For 11 films with (11-20) faces, we calculated the band gap, surface energy and ionisation energy with PBEsol, using VASP 6.6.1. The results are collected in the table.

| crystal | crystal structure | film | band gap (eV) | surface energy (J/m²) | ionisation energy (eV) |
|---|---|---|---|---|---|
| InAlSb2(11-20) | P3m1 | 8.9 Å | 1.0 | 0.4 | 4.93 |
| ZnS(11-20) | P6_3mc | 3.8 Å | 3.0 | 0.4 | 6.19 |
| Zn3Hg2SeS4(11-20) | R3m | 7.9 Å | 1.6 | 0.3 | 5.93 |
| ZnTe(11-20) | wurtzite | 8.5 Å | 2.1 | 0.3 | 5.36 |
| CaCdF4(11-20) | R-3m | 7.6 Å | 4.0 | 0.6 | 7.00 |
| MgS(11-20) | wurtzite | 14.1 Å | 3.4 | 0.6 | 6.51 |
| Li2Ag2BrCl3(11-20) | R3m | 5.7 Å | 2.5 | 0.3 | 5.59 |
| InN(11-20) | wurtzite | 3.5 Å | 1.1 | 1.2 | 5.54 |
| NaSbTe2(11-20) | R-3m | 8.7 Å | 0.9 | 0.3 | 4.59 |
| Al2O3(11-20) | R-3c | 9.5 Å | 3.3 | 2.2 | 7.00 |
| ZnCd3Se4(11-20) | P3m1 | 6.3 Å | 1.8 | 0.3 | 5.86 |

On the whole, the ionisation energy rises with the band gap: where the band gap is larger, the ionisation energy is mostly higher too. One exception is ZnTe(11-20), whose band gap of 2.1 eV is larger than the 1.6 eV of Zn3Hg2SeS4(11-20), whilst its ionisation energy, 5.36 eV, is lower than 5.93 eV.